Minimum direct gaps across a set of crystals that contain germanium

For 17 crystals that contain germanium, the table gives the minimum direct gaps obtained from LDA calculations in SIESTA. Before these calculations, all structures were relaxed with rVV10. From the formula alone follows the mean atomic mass, which is therefore not a calculated quantity.

```
crystal	structure	mean atomic mass (u)	minimum direct gap (eV)
GePbI2Br2	P2/m	115.57	1.8
ZnGeO2	P2_1/m	42.50	1.7
GeSnBr4	P4/nmm	85.16	1.3
GeTe	wurtzite	100.11	1.2
Ge2SeS	Pmc2_1	64.07	1.2
MgHfGe2O5	P3m1	47.56	1.0
GeSnSe2	Pmc2_1	87.32	0.9
Sc2Ge2Se5	P-3m1	70.00	0.9
ZnGeSn2O4	P4/nmm	54.93	0.8
Ge2SeS	Amm2	64.07	0.8
GeTe	Pnma	100.11	0.7
ScGe2SbTe5	P3m1	105.55	0.4
MgSiGe2O5	P3m1	30.85	0.4
GeSnSb4S8	R-3m	66.78	0.4
GeBi2Sb2Te7	P3m1	135.61	0.3
PtGeSe2S2	P2/m	81.63	0.2
GeSnSb4Te8	R-3m	121.37	0.2
```

In this table, the minimum direct gap and the mean atomic mass show no clear relation. Of the entries, 4 contain antimony, and their mean minimum direct gap is 0.3 eV, compared with 1.0 eV for the remaining crystals.